Calculated band gap and lattice parameter a of crystals of space group R3m that contain arsenic

The table lists the band gap and lattice parameter a of 7 crystals of space group R3m that contain arsenic, calculated with PBE+D3 in SIESTA 5.4.2.

| crystal | band gap (eV) | a (Å) |
|---|---|---|
| Al5As3P2 | 1.41 | 3.98 |
| SnPbAs2 | 0.00 | 4.24 |
| Ga5As3P2 | 0.74 | 3.99 |
| Al2AsP | 1.41 | 3.97 |
| In5As3P2 | 0.00 | 4.29 |
| Al3InAs2P2 | 1.46 | 4.05 |
| AlInAs2 | 0.57 | 4.19 |

With 4.29 Å, the lattice parameter a of In5As3P2 is the largest in the set. With 3.97 Å, that of Al2AsP is the smallest. For most pairs of crystals in the table, the one with the larger lattice parameter a has the smaller band gap. Al3InAs2P2 and Al5As3P2 do not follow this trend. Al3InAs2P2 has the larger lattice parameter a (4.05 Å against 3.98 Å), but its band gap is larger (1.46 eV against 1.41 eV). A mean lattice parameter a of 4.18 Å is found for the 3 crystals that contain indium, and one of 4.04 Å for the rest.